Films with (001) faces: calculated net spin moment per atom and density of states near the Fermi level

For 14 films with (001) faces we calculated the net spin moment per atom and density of states near the Fermi level with WC, using FLEUR, and the results are collected in the table below. Before the calculations, the structures were relaxed with a different method, PBE.

| crystal | crystal structure | film | net moment per atom (μB) | DOS within 0.2 eV of the Fermi level (states/eV per atom) |
|---|---|---|---|---|
| CoCu2(001) | – | 11 Å, Co at the surface | 0.6 | 0.93 |
| Co5Ni2(001) | – | 12 Å, Ni at the surface | 1.4 | 1.28 |
| LaCe2Te3(001) | – | 10 Å, Ce at the surface | 0.0 | 3.99 |
| MnNi2Mo(001) | – | 11 Å, Mn at the surface | 1.1 | 1.18 |
| Ni2Cu3Au(001) | – | 13 Å, Ni at the surface | 0.2 | 1.01 |
| Fe2NiPt3(001) | P2/m | 13.2 Å | 1.3 | 1.04 |
| Sr2CrO4(001) | I4/mmm | 19.1 Å | 0.3 | 0.41 |
| MnO(001) | rock salt | 13.3 Å | 2.4 | 0.40 |
| Fe2Co5(001) | – | 12 Å, Fe at the surface | 2.0 | 1.24 |
| NbNi2Mo(001) | – | 11 Å, Nb at the surface | 0.0 | 1.20 |
| Fe(001) | bcc | 8.5 Å | 2.6 | 1.26 |
| Co(001) | fcc | 8.8 Å | 1.7 | 1.21 |
| Ni2WMo(001) | – | 11 Å, W at the surface | 0.0 | 1.54 |
| Sc2TiN3(001) | – | 14 Å, Ti at the surface | 0.0 | 0.32 |

Within this table, the net spin moment per atom and the density of states near the Fermi level show no clear relation to each other. At one end of the range sits LaCe2Te3(001), whose density of states near the Fermi level is 3.99 states/eV per atom, and at the other end sits Sc2TiN3(001), with 0.32 states/eV per atom.